# Density, mean nearest-neighbour distance and formation energy of crystals of space group Cm

The table below lists the density, mean nearest-neighbour distance and formation energy of 9 crystals of space group Cm, calculated with PET-OMat-S in UPET. The mean atomic mass is given by the formula alone, so it is not a calculated result.

| crystal | density (g/cm³) | mean nearest-neighbour distance (Å) | formation energy (eV/atom) | mean atomic mass (u) |
|---|---|---|---|---|
| ZrHfTi3MoN6 | 7.8 | 2.13 | −1.528 | 49.4 |
| Al2B2PN3 | 2.8 | 1.62 | −0.554 | 18.6 |
| Pb4TeSe2S | 7.8 | 3.08 | −0.512 | 143.3 |
| NbAsI | 6.0 | 2.63 | −0.223 | 98.2 |
| W2PN3 | 10.9 | 1.74 | −0.192 | 73.4 |
| Ga4Sb3As | 5.2 | 2.60 | −0.166 | 89.9 |
| Ga6Sb5As | 5.3 | 2.62 | −0.161 | 91.8 |
| NiPd2Pt2 | 15.1 | 2.71 | −0.034 | 132.3 |
| Si3GeC2 | 3.8 | 1.99 | 0.139 | 30.2 |

The formation energy does not follow the mean atomic mass in any obvious pattern here. The 3 crystals that contain nitrogen have a mean formation energy of −0.758 eV/atom, the others one of −0.160 eV/atom. The lowest formation energy belongs to ZrHfTi3MoN6, at −1.528 eV/atom. The highest belongs to Si3GeC2, at 0.139 eV/atom.